### Table of gap between filled and empty levels, outward shift of the neighbours and maximum shift of a host atom for point defects in crystals that contain germanium

This table gives calculated gap between filled and empty levels, outward shift of the neighbours and maximum shift of a host atom for 8 point defects in crystals that contain germanium. The method is PBEsol, and the program is GPAW 26.7.0.

```
crystal,crystal structure,defect,gap between filled and empty levels (eV),mean outward shift of neighbours (Å),max. shift of a host atom (Å)
GeSn2Se6,–,"Sn vacancy, sheet, cell of 26 atoms",0.418,0.23,1.1
Ge2TeSe,Cm,"Te-on-Se antisite (site 2 of 3), cell of 36 atoms",0.206,0.08,0.1
GeSiC2,P3m1,"Ge-on-C antisite (next to 4 Si), cell of 32 atoms",0.139,0.23,0.3
Si3Ge4Sn,Pmm2,"Sn-on-Ge antisite (next to 2 Si and 2 Sn), cell of 32 atoms",0.076,0.13,0.1
SiGe15,Pm,"Ge vacancy (site 1 of 15), cell of 31 atoms",0.000,-0.35,0.4
Si3Ge,R3m,"Ge vacancy, +1.5% biaxial strain in the (0001) plane, cell of 27 atoms",0.000,-0.25,0.3
Si5GeSn6,Cm,"Si vacancy (site 1 of 5), cell of 23 atoms",0.000,-0.46,2.0
Si3Ge2,Imm2,"Si vacancy (next to 1 Ge and 3 Si), cell of 29 atoms",0.000,-0.54,2.1
```

The outward shift of the neighbours and the gap between filled and empty levels tend to rise together: a larger outward shift of the neighbours usually comes with a larger gap between filled and empty levels. The Ge-on-C antisite in GeSiC2 and the Te-on-Se antisite in Ge2TeSe go against the tendency. With 0.23 Å against 0.08 Å, the outward shift of the neighbours of the Ge-on-C antisite in GeSiC2 is larger, while its gap between filled and empty levels, 0.139 eV, is smaller than that of the Te-on-Se antisite in Ge2TeSe, 0.206 eV.